The table lists the mean nearest-neighbour distance, density, formation energy and band gap of 8 crystals of space group I-4, calculated with r2SCAN in VASP.

```
crystal     mean nearest-neighbour distance (Å)  density (g/cm³)  formation energy (eV/atom)  band gap (eV)
Na2GaInS4                                2.4273              3.0                     −1.1069          2.858
InCu2BS4                                 2.1062              4.5                     −0.5274          1.585
Ca2WTeO8                                 1.9202              5.5                     −2.4212          3.641
BeCuSn2As4                               2.3753              5.5                     −0.1305          0.000
InCu2BSe4                                2.2407              5.7                     −0.3495          0.973
Cd2GePbAs4                               2.5358              6.0                     −0.1080          0.000
InCu2BTe4                                2.4450              6.1                     −0.1027          1.041
InCu2BO4                                 1.7120              6.1                     −1.3831          0.000
```

- There is a tendency for a higher formation energy to go with a larger mean nearest-neighbour distance.
- One counterexample is InCu2BSe4, whose formation energy of −0.3495 eV/atom is higher than that of Na2GaInS4 (−1.1069 eV/atom), although its mean nearest-neighbour distance, 2.2407 Å, is smaller than the 2.4273 Å of Na2GaInS4.
- A mean formation energy of −0.4986 eV/atom is found for the 5 crystals that contain copper, against −1.2120 eV/atom for all other entries.